## Crystals of space group I-4, calculated density, volume per atom and band gap

Values of density, volume per atom and band gap for 8 crystals of space group I-4 follow. They were calculated with PBEsol in ABINIT. Mean atomic masses follow from the formulas, not from the calculations. Measured band gaps are usually larger than those calculated with PBEsol.

| crystal | mean atomic mass (u) | density (g/cm³) | volume per atom (Å³) | band gap (eV) |
|---|---|---|---|---|
| AlInCu2Te4 | 97.41 | 5.7 | 28.364 | 0.51 |
| Al2CuAgSe4 | 67.66 | 4.9 | 22.701 | 0.90 |
| SiGeS4 | 38.16 | 2.8 | 22.631 | 2.24 |
| LiSiBSe4 | 51.67 | 4.0 | 21.338 | 2.56 |
| HfTiGe2O8 | 41.63 | 7.1 | 9.787 | 2.74 |
| LiSiBS4 | 24.87 | 2.3 | 17.990 | 2.90 |
| GaPO4 | 27.45 | 3.0 | 15.043 | 4.82 |
| LiSiBO4 | 15.69 | 2.8 | 9.431 | 6.55 |

A larger band gap tends to go with a smaller volume per atom, with some exceptions. The trend does not hold for LiSiBS4 and HfTiGe2O8. LiSiBS4 has the larger band gap, 2.90 eV against 2.74 eV, but its volume per atom is larger, 17.990 Å³ against 9.787 Å³. The 3 crystals that contain oxygen have a mean band gap of 4.70 eV, the others one of 1.82 eV.